Calculations with PBE in CP2K gave the volume per atom, longitudinal speed of sound and bulk modulus of the 6 crystals of the Cu3Au type that contain ruthenium in this table.

```
crystal	volume per atom (Å³)	longitudinal speed of sound (km/s)	bulk modulus (GPa)
Rh3Ru	14.13	6.45	274
Ru3Sb	15.61	5.26	225
NbRu3	14.93	6.33	269
RhRu3	14.00	6.82	298
Pd3Ru	14.99	5.21	201
TaRu3	14.75	5.77	277
```

Where the volume per atom is larger, the longitudinal speed of sound tends to be lower. Ru3Sb breaks this tendency: its volume per atom is larger than that of Pd3Ru (15.61 Å³ against 14.99 Å³), yet its longitudinal speed of sound is higher (5.26 km/s against 5.21 km/s). Ru3Sb has the largest volume per atom in the table, 15.61 Å³. RhRu3 has the smallest volume per atom, 14.00 Å³.

With PBE, volumes usually come out slightly too large and densities slightly too low.